## Calculated linear thermal expansion coefficient at 300 K, formation energy and heat capacity at 300 K of crystals that contain magnesium

Listed here are 13 crystals that contain magnesium with their linear thermal expansion coefficient at 300 K, formation energy and heat capacity at 300 K. All values were calculated with PET-OMAD-S in UPET 0.3.1.

| crystal | structure | linear thermal expansion at 300 K (×10⁻⁶/K) | formation energy (eV/atom) | isobaric heat capacity at 300 K (J/(K·mol of atoms)) |
|---|---|---|---|---|
| NaMg5 | P-62m | 25.6 | 0.052 | 24.4 |
| MgCdAg2 | Heusler | 22.6 | -0.186 | 25.2 |
| Mg3CdAg4 | Im-3m | 23.0 | -0.206 | 25.0 |
| Mg8Ge3Sn | Pm-3m | 18.0 | -0.258 | 23.9 |
| Mg2Ge | antifluorite | 20.6 | -0.287 | 23.9 |
| MgGeP2 | I-42d | 4.0 | -0.292 | 21.9 |
| Mg3ScB8 | P6/mmm | 6.2 | -0.316 | 16.2 |
| MgZn2Te3 | I-4m2 | 9.3 | -0.533 | 24.0 |
| MgCd2Te2Se | P3m1 | 4.0 | -0.604 | 24.1 |
| Mg2ZnTe3 | I-4m2 | 6.1 | -0.673 | 23.7 |
| MgCd2Se3 | P3m1 | 4.0 | -0.779 | 23.8 |
| Ba2Mg4BiAs3 | Cm | 14.6 | -0.843 | 24.1 |
| Ba2Mg4SbAs3 | Cm | 14.6 | -0.886 | 24.1 |

For formation energy, the extremes are NaMg5 with 0.052 eV/atom and Ba2Mg4SbAs3 with -0.886 eV/atom. On the whole, the linear thermal expansion coefficient at 300 K follows the formation energy, with a higher formation energy usually accompanied by a larger linear thermal expansion coefficient at 300 K.

One case against the tendency: MgGeP2, with a higher formation energy than Ba2Mg4BiAs3 (-0.292 eV/atom against -0.843 eV/atom), has a linear thermal expansion coefficient at 300 K of 4.0 ×10⁻⁶/K, which is smaller than the 14.6 ×10⁻⁶/K of Ba2Mg4BiAs3. In the data for MgCd2Te2Se and Ba2Mg4SbAs3, too, the tendency does not hold. The formation energy is higher for MgCd2Te2Se (-0.604 eV/atom) than for Ba2Mg4SbAs3 (-0.886 eV/atom), yet the linear thermal expansion coefficient at 300 K of MgCd2Te2Se is smaller, with 4.0 ×10⁻⁶/K against 14.6 ×10⁻⁶/K. Mg2Ge and MgGeP2 have nearly the same formation energy (-0.287 eV/atom and -0.292 eV/atom) but clearly different values of linear thermal expansion coefficient at 300 K (20.6 ×10⁻⁶/K and 4.0 ×10⁻⁶/K).